Calculated densities of states near the Fermi level for crystals that contain titanium

Listed here are 12 crystals that contain titanium together with their densities of states near the Fermi level. The values were computed with rev-vdW-DF2 in VASP. Before these calculations, the structures were relaxed with r2SCAN, which is not the method used here. The mean atomic mass in the table is not a result of the calculations. It follows directly from the chemical formula.

```
crystal             DOS within 0.2 eV of the Fermi level (states/eV per atom)  mean atomic mass (u)
Hf2TiC3 (I4/mmm)                                                         0.14                    73
TiTa2C3 (P-3m1)                                                          0.31                    74
TiMoSi4 (C2/m)                                                           0.33                    43
HfTi3N4 (C2/m)                                                           0.42                    47
Ti2NbN3 (Immm)                                                           0.42                    38
TiWSi2 (Pmn2_1)                                                          0.47                    72
TiPtGe2 (Pmc2_1)                                                         0.57                    97
Zr2TiMoSi4 (Pm)                                                          0.58                    55
Ti2AlCu (Cmmm)                                                           1.07                    47
Ti3Sb (P6_3/mmc)                                                         1.43                    66
Ti3Ge (Pm-3n)                                                            1.57                    54
TiV2 (cubic Laves)                                                       2.69                    50
```

Of all entries, TiV2 has the highest density of states near the Fermi level (2.69 states/eV per atom) and Hf2TiC3 the lowest (0.14 states/eV per atom). The values of the density of states near the Fermi level and of the mean atomic mass appear unrelated in this table. Although TiPtGe2 and Zr2TiMoSi4 are close in density of states near the Fermi level, at 0.57 states/eV per atom and 0.58 states/eV per atom, their mean atomic mass is 97 u and 55 u respectively.